## Calculated change in volume per atom, distance to the site's neighbours and substitution energy of point defects in crystals that contain tellurium

The table below listed the change in volume per atom, distance to the site's neighbours and substitution energy of 13 point defects in crystals that contain tellurium, all calculated with r2SCAN in the unnamed plane-wave code.

```
crystal     crystal structure                      defect  change in volume (%)  mean distance to neighbours (Å)  substitution energy (eV)
ZnCu2GeTe4                I-4  Ga-doped, cell of 40 atoms                 -0.38                             2.64                     -0.98
ZnTe                 wurtzite  Sc-doped, cell of 36 atoms                  2.07                             2.82                     -0.21
Mo3Te4                    R-3   V-doped, cell of 28 atoms                 -1.11                             2.74                      0.03
Sb4Te4SeS                  P1   I-doped, cell of 30 atoms                  2.70                             3.32                      0.10
InCuTe2                 I-42d  Ga-doped, cell of 32 atoms                 -1.23                             2.68                      0.16
SnPb2TeSe2               Immm  Ga-doped, cell of 30 atoms                  0.74                             3.08                      0.23
HfTe2                   Fd-3m  Ti-doped, cell of 48 atoms                 -0.88                             2.82                      0.60
GaTe                rock salt   P-doped, cell of 32 atoms                 -2.01                             2.65                      0.61
Zn5CdTe5S                P3m1  In-doped, cell of 48 atoms                  0.57                             2.87                      0.95
NbTe2                    C2/m  Bi-doped, cell of 27 atoms                 -0.42                             2.94                      1.29
NbAu3Te4                P-43m  Pb-doped, cell of 32 atoms                  6.41                             3.05                      1.50
MgZnTe2                   R3m  Ag-doped, cell of 32 atoms                  0.57                             2.77                      1.54
ScInTe2                   R3m  Bi-doped, cell of 28 atoms                 -0.29                             3.03                      1.63
```

As a rule, though not without exceptions, the crystals with the larger distance to the site's neighbours were also those with the larger change in volume per atom. For Bi-doped NbTe2 compared with Ag-doped MgZnTe2, the tendency was reversed. The distance to the site's neighbours was 2.94 Å against 2.77 Å, while the change in volume per atom was -0.42 % against 0.57 %, so Bi-doped NbTe2 had the larger distance to the site's neighbours and still the smaller change in volume per atom. Reading down the column, we found the largest distance to the site's neighbours for I-doped Sb4Te4SeS (3.32 Å) and the smallest distance to the site's neighbours for Ga-doped ZnCu2GeTe4 (2.64 Å). The crystals Pb-doped NbAu3Te4 and Bi-doped ScInTe2 had nearly the same distance to the site's neighbours, 3.05 Å and 3.03 Å, but clearly different changes in volume per atom, 6.41 % and -0.29 %.

All defects were taken as neutral. Their energies referred to atoms exchanged with the pure elements.